# Density and mean nearest-neighbour distance for a set of crystals of space group F-43m that contain nickel

Here we list density and mean nearest-neighbour distance for 17 crystals of space group F-43m that contain nickel. The calculations used SevenNet-l3i5 and were run in SevenNet. The mean atomic mass is given by the formula of each crystal. It is not a result of the calculations.

```
crystal    density (g/cm³)  mean atomic mass (u)  mean nearest-neighbour distance (Å)
TiNi4SiO8              5.1                 31.34                               1.8442
LiMgInNi               5.3                 51.19                               2.7458
MnCoNiSi               7.4                 50.16                               2.4458
MnCoNiGe               8.5                 61.30                               2.4927
MnCoNi2                8.7                 57.81                               2.4270
FeCoNi2                8.8                 58.04                               2.4245
MnCoNiSn               8.8                 72.82                               2.6092
ZrInNi4                8.9                 73.47                               2.5751
CoNi2Cu                9.1                 59.97                               2.4269
GaNiCuAg               9.1                 74.96                               2.6120
ZrNi4Pd                9.2                 72.07                               2.5295
CoNi2Mo                9.4                 68.07                               2.4983
GaNiCuPd               9.5                 74.60                               2.5711
CoNi2Pd                9.7                 70.68                               2.5055
CoNi2Ru               10.0                 69.35                               2.4666
MnCoNiPb              11.0                 94.94                               2.6510
GaNiCuPt              12.1                 96.76                               2.5823
```

Among these crystals, the density of GaNiCuPt is highest, at 12.1 g/cm³. The density of TiNi4SiO8 is lowest, at 5.1 g/cm³. In most cases, the density is higher where the mean atomic mass is higher. This is a tendency, not a rule.

Compare GaNiCuAg and CoNi2Ru. GaNiCuAg has the higher mean atomic mass, 74.96 u against 69.35 u. But its density is lower, 9.1 g/cm³ against 10.0 g/cm³. Density is mean atomic mass divided by volume per atom. GaNiCuAg has the heavier atoms. But its volume per atom is 13.7 Å³, while that of CoNi2Ru is 11.6 Å³. The extra room makes GaNiCuAg the less dense crystal. Of the crystals listed, 3 contain gallium. On average their density is 10.2 g/cm³. The other crystals average 8.6 g/cm³.